### Calculated maximum gap near the Fermi level and maximum atomic spin moment for point defects in crystals that contain oxygen

For 9 point defects in crystals that contain oxygen, the table gives the maximum gap near the Fermi level and maximum atomic spin moment as calculated with PBE. The calculations were run in VASP 6.6.1.

```json
[
  {"crystal": "MnCr2O4", "crystal structure": "spinel", "defect": "Cr-on-Mn antisite, cell of 28 atoms", "max. gap near the Fermi level (eV)": 0.411, "max. spin moment of an atom (μB)": 4.25},
  {"crystal": "NiH2SO5", "crystal structure": "C2/c", "defect": "S-on-Ni antisite, cell of 36 atoms", "max. gap near the Fermi level (eV)": 1.001, "max. spin moment of an atom (μB)": 1.64},
  {"crystal": "VS2O8", "crystal structure": "R3", "defect": "O vacancy (site 3 of 8), cell of 32 atoms", "max. gap near the Fermi level (eV)": 1.177, "max. spin moment of an atom (μB)": 1.00},
  {"crystal": "TiSiO4", "crystal structure": "P2", "defect": "Ti vacancy (site 2 of 2), cell of 35 atoms", "max. gap near the Fermi level (eV)": 2.757, "max. spin moment of an atom (μB)": 0.79},
  {"crystal": "Li2TaNbO6", "crystal structure": "R3", "defect": "Pt-doped, cell of 40 atoms", "max. gap near the Fermi level (eV)": 0.779, "max. spin moment of an atom (μB)": 0.74},
  {"crystal": "HfGeO4", "crystal structure": "Cmmm", "defect": "3.12% N", "max. gap near the Fermi level (eV)": 0.667, "max. spin moment of an atom (μB)": 0.49},
  {"crystal": "MgO", "crystal structure": "P6_3/mmc", "defect": "Mg vacancy, cell of 31 atoms", "max. gap near the Fermi level (eV)": 3.426, "max. spin moment of an atom (μB)": 0.30},
  {"crystal": "Mg2SiO4", "crystal structure": "spinel", "defect": "Mg vacancy, cell of 27 atoms", "max. gap near the Fermi level (eV)": 4.448, "max. spin moment of an atom (μB)": 0.24},
  {"crystal": "RbClO3", "crystal structure": "R3m", "defect": "14.3% Sr", "max. gap near the Fermi level (eV)": 4.572, "max. spin moment of an atom (μB)": 0.09}
]
```

Crystals with a larger maximum atomic spin moment mostly have a smaller maximum gap near the Fermi level. The O vacancy in VS2O8 and HfGeO4 with 3.12% N go against this. The maximum atomic spin moment of the O vacancy in VS2O8 is larger (1.00 μB against 0.49 μB), but its maximum gap near the Fermi level is larger than that of HfGeO4 with 3.12% N (1.177 eV against 0.667 eV).